Below are calculated values of density and volume per atom for 14 crystals that contain boron. The calculations used PBEsol in CP2K 2026.2.

| crystal | density (g/cm³) | volume per atom (Å³) |
|---|---|---|
| Al2In4B2Sb3As5 (C2) | 5.21 | 25.399 |
| Sc3PbB (Pm-3m) | 5.82 | 20.145 |
| CuBC4N4 (P-43m) | 1.89 | 15.640 |
| AlPd6BBi (P-6) | 10.90 | 14.979 |
| AlBP2 (C2/m) | 2.85 | 14.545 |
| PbBPF10 (P-62m) | 3.97 | 14.136 |
| K2GaBO4 (F-43m) | 3.37 | 13.725 |
| LaB6 (Pm-3m) | 4.75 | 10.185 |
| TaInB4 (Pmmm) | 9.30 | 10.093 |
| ScBO3 (R-3c) | 3.44 | 10.010 |
| LuYB4C4 (P4/m) | 6.03 | 9.773 |
| Al2B3PN4 (Imm2) | 3.26 | 8.829 |
| CrB (Cmcm) | 6.39 | 8.161 |
| AlBN2 (P-4m2) | 3.36 | 8.131 |

The volume per atom and the density show no clear relation in this table. To get the density, divide the mean atomic mass by the volume per atom. For mass in u and volume in Å³, the result times 1.6605 is in g/cm³. LaB6 and TaInB4 have nearly the same volume per atom, at 10.185 Å³ and 10.093 Å³. Their density differs clearly, at 4.75 g/cm³ and 9.30 g/cm³.